**Surface energy, work function and density of states near the Fermi level across films that contain phosphorus**

Using GPAW with PBE, the surface energy, work function and density of states near the Fermi level were calculated for 8 films that contain phosphorus, and the results are collected below.

| crystal | crystal structure | film | surface energy (J/m²) | work function (eV) | DOS within 0.2 eV of the Fermi level (states/eV per atom) |
|---|---|---|---|---|---|
| TiNbP2(100) | Imm2 | 8.3 Å | 2.41 | 4.5 | 0.92 |
| Co2PBr(11-20) | P-6m2 | 8.1 Å | 0.50 | 5.3 | 0.81 |
| BaNi2P2(101) | I4/mmm | 7.5 Å | 0.74 | 4.0 | 0.76 |
| BaMn2P2(101) | I4/mmm | 10.9 Å | 1.12 | 3.8 | 0.69 |
| TaVP2(100) | Imm2 | 9.7 Å | 2.65 | 4.7 | 0.69 |
| TaNb2P3(11-20) | P-6m2 | 10.0 Å | 2.40 | 4.1 | 0.54 |
| Li2GaPTe(110) | P4/mmm | 5.1 Å | 0.33 | 4.9 | 0.53 |
| ScCuP2(100) | P4/nmm | 7.2 Å | 1.31 | 4.2 | 0.34 |

The density of states near the Fermi level ranges from 0.34 states/eV per atom for ScCuP2(100) to 0.92 states/eV per atom for TiNbP2(100). For these crystals, density of states near the Fermi level and surface energy vary largely independently of one another. TaNb2P3(11-20) and Li2GaPTe(110) have nearly the same density of states near the Fermi level (0.54 states/eV per atom and 0.53 states/eV per atom) but clearly different values of surface energy (2.40 J/m² and 0.33 J/m²).